The table below gives the maximum gap near the Fermi level and maximum shift of a host atom of 10 lithium interstitials, which I calculated with PBEsol in the unnamed plane-wave code.

```
crystal       crystal structure                             defect  max. gap near the Fermi level (eV)  max. shift of a host atom (Å)
CsKAg4IBrCl4                 Pm  Li interstitial, cell of 25 atoms                                 1.4                            1.4
Cu2O                      Pn-3m  Li interstitial, cell of 25 atoms                                 0.4                            0.9
AgCl                  rock salt  Li interstitial, cell of 33 atoms                                 0.6                            0.8
GaInCu2O4                  Pmma  Li interstitial, cell of 33 atoms                                 0.3                            0.5
SrSO3                    P2_1/m  Li interstitial, cell of 31 atoms                                 4.2                            0.3
GaCuSiSe4                   I-4  Li interstitial, cell of 36 atoms                                 1.4                            0.2
Si2Ge                        Cm  Li interstitial, cell of 37 atoms                                 0.4                            0.1
SnC                      P6_3mc  Li interstitial, cell of 49 atoms                                 0.8                            0.1
GeC3                      P-4m2  Li interstitial, cell of 33 atoms                                 1.2                            0.1
AlIn3P4                   P-43m  Li interstitial, cell of 33 atoms                                 1.2                            0.1
```

I see no clear relation between maximum shift of a host atom and maximum gap near the Fermi level in this table.